This table contains 16 crystals that contain zirconium. Their formation energy and mean nearest-neighbour distance were computed in MACE 0.3.16 with MACE-MPA-0.

```
crystal    structure  formation energy (eV/atom)  mean nearest-neighbour distance (Å)
ZrHfTi2O8       P2/m                      -3.226                               2.1112
Zr2HfSe6       P-3m1                      -1.027                               2.8264
ZrHfO4          Pmmn                      -3.586                               2.0744
ZrHfSn2O8       Pmm2                      -2.542                               1.9964
Zr3Pt       P6_3/mmc                      -0.419                               2.9773
ZrFe2C       Heusler                       0.841                               2.4518
ZrAl2       P6_3/mmc                      -0.535                               2.7722
Zr3Hf2VN6         C2                      -1.630                               2.2332
Zr4HfN5         Immm                      -1.761                               2.2799
Zr2HfC3        P-3m1                      -0.926                               2.3447
Zr6CO           P312                      -0.925                               2.2883
Zr2N2O            Cc                      -2.082                               2.0751
ZrSiGe2O8        P-1                      -2.361                               1.8605
ZrPtP2Cl2       P2/m                      -0.561                               2.4202
Zr2HfCN2       P-3m1                      -1.527                               2.2756
ZrNb5N6         C2/m                      -1.081                               2.1777
```

For ZrFe2C a formation energy of 0.841 eV/atom was obtained, the highest in the set, and for ZrHfO4 one of -3.586 eV/atom, the lowest. Crystals with a higher formation energy tend to have a larger mean nearest-neighbour distance as well. Against the trend, a higher formation energy is found for ZrPtP2Cl2 than for Zr2HfSe6 (-0.561 eV/atom and -1.027 eV/atom), whereas the mean nearest-neighbour distance of ZrPtP2Cl2 is smaller: 2.4202 Å, compared with 2.8264 Å. Averaged over the 6 crystals that contain oxygen, the formation energy is -2.454 eV/atom, while the remaining crystals average -0.863 eV/atom.

It should be kept in mind that the possibility of making all of these crystals is not shown by such calculations. Some of them exist only on paper.